Density, formation energy and mean nearest-neighbour distance of crystals that contain zirconium

For 8 crystals that contain zirconium I calculated the density, formation energy and mean nearest-neighbour distance with PBE in VASP. The results are in the table that follows. Mean atomic masses are taken from the formulas, not from the calculations. PBE usually gives volumes slightly larger than measured, and so densities slightly too low.

| crystal | mean atomic mass (u) | density (g/cm³) | formation energy (eV/atom) | mean nearest-neighbour distance (Å) |
|---|---|---|---|---|
| Zr2TiGe (Heusler) | 75.74 | 6.535 | -0.201 | 2.92 |
| ZrCdSbN (P3m1) | 84.85 | 5.586 | -0.038 | 2.28 |
| Zr3N2 (R3m) | 60.34 | 6.847 | -1.371 | 2.27 |
| Zr2HO3 (Pn-3m) | 38.58 | 5.797 | -2.496 | 2.21 |
| Ba2ZrRuO6 (C2/m) | 56.29 | 6.490 | -2.415 | 2.19 |
| Zr3Ti3V2C4N4 (P2/m) | 38.95 | 6.055 | -1.173 | 2.16 |
| Sr2ZrCN4 (C2/m) | 41.81 | 4.975 | 0.312 | 2.13 |
| ZrSi6Ge3C4 (R3m) | 37.55 | 4.199 | 0.085 | 2.09 |

I see a tendency for the mean atomic mass to follow the mean nearest-neighbour distance: where the mean nearest-neighbour distance is larger, the mean atomic mass is mostly higher too. One exception is Zr2HO3: its mean nearest-neighbour distance is larger than that of Sr2ZrCN4 (2.21 Å against 2.13 Å), yet its mean atomic mass is lower (38.58 u against 41.81 u).

A close match in mean nearest-neighbour distance does not mean a close match in mean atomic mass. ZrCdSbN (2.28 Å) and Zr3N2 (2.27 Å) show this, with mean atomic masses of 84.85 u and 60.34 u. No crystal in the table exceeds Zr2TiGe in mean nearest-neighbour distance (2.92 Å), and none falls below ZrSi6Ge3C4 (2.09 Å).